Calculations with PBE+U in VASP provide the volume per atom and net spin moment per atom of 7 crystals that contain oxygen, which are set out in the table below. The mean atomic mass requires no calculation, since it is fixed by the chemical formula alone.

```
crystal             volume per atom (Å³)  net moment per atom (μB)  mean atomic mass (u)
Ba3Sr3Cr5O15 (P1)                  14.68                      0.46                    45
Tl6CoO4 (P4_2/nmc)                 27.21                      0.27                   123
V3CrPb4O13 (R3m)                   13.03                      0.14                    59
Ca2VGe2O8 (P4bm)                   14.66                      0.08                    31
Ba5LiV4O15 (P1)                    13.68                      0.04                    45
Sr3InCoO6 (R-3c)                   13.76                      0.00                    48
Mg4Co2O7 (Cmc2_1)                  10.32                      0.00                    25
```

In most cases, a crystal whose net spin moment per atom is larger than that of another also has the larger volume per atom of the two, though some pairs depart from this pattern. An exception can be seen in V3CrPb4O13 compared with Sr3InCoO6, since V3CrPb4O13 has a larger net spin moment per atom (0.14 μB as opposed to 0.00 μB) but a smaller volume per atom (13.03 Å³ as opposed to 13.76 Å³).

These results say nothing about whether each crystal can be made in practice, and some of the structures considered are purely hypothetical.